Screening films that contain copper by band gap and electron affinity

For each of 11 films that contain copper, we calculated the band gap and electron affinity with PBE, using Quantum ESPRESSO.

| crystal | crystal structure | film | band gap (eV) | electron affinity (eV) |
|---|---|---|---|---|
| LiCuO(110) | I4/mmm | 18.1 Å | 1.536 | 2.3 |
| LiCuHBr(11-20) | R3m | 3.8 Å | 2.921 | 2.3 |
| AlCuSe2(110) | I-42d | 4.0 Å | 2.488 | 3.3 |
| CuAgBr2(11-20) | P3m1 | 6.3 Å | 1.630 | 3.9 |
| ScInCu2O4(11-20) | P-3m1 | 8.3 Å | 0.471 | 4.0 |
| GaCuS2(110) | I-42d | 9.5 Å | 1.202 | 4.2 |
| CuCl(10-10) | wurtzite | 13.3 Å | 1.130 | 4.2 |
| GaCuSeS(010) | Cc | 11.7 Å | 0.979 | 4.2 |
| Cu3AuSO(11-20) | R3m | 9.8 Å | 0.801 | 4.4 |
| Cu3AgO2(0001) | R-3m | 9.4 Å | 0.916 | 4.4 |
| AlCuS2(110) | I-42d | 5.7 Å | 1.130 | 4.6 |

Where the band gap is larger, the electron affinity is usually smaller. AlCuS2(110) goes against the trend when set beside ScInCu2O4(11-20). Its band gap is larger, 1.130 eV against 0.471 eV, while its electron affinity is larger, 4.6 eV against 4.0 eV. The band gap ranges from 0.471 eV for ScInCu2O4(11-20) to 2.921 eV for LiCuHBr(11-20). For the other crystals the mean band gap is 1.640 eV, whereas the 4 crystals that contain oxygen average 0.931 eV.